# Computed elastic constant C44, maximum zone-centre phonon frequency without LO shift, shear modulus and lattice parameter a for crystals with the antifluorite structure

The table lists elastic constant C44, maximum zone-centre phonon frequency without LO shift, shear modulus and lattice parameter a for 8 crystals with the antifluorite structure. We compute all values with PBEsol in VASP.

```
crystal  C44 (GPa)  max. phonon at Γ, no LO shift (cm⁻¹)  shear modulus (GPa)  a (Å)
Al2Ni        53.46                                 318.1                55.33  5.632
Al2Pt        46.70                                 299.3                41.80  5.896
Al2Pd        40.51                                 283.5                36.70  5.889
Mg2Pd        16.60                                 261.1                20.36  6.249
Mg2Cu         9.65                                 246.3                13.82  6.217
In2Pt        32.83                                 139.3                30.96  6.373
Ga2Hg         5.25                                 127.2                 3.17  6.393
Hg2Ge         1.19                                  88.8                 2.61  6.583
```

The order by shear modulus and the order by elastic constant C44 match completely. The shear modulus spans from 2.61 GPa for Hg2Ge to 55.33 GPa for Al2Ni.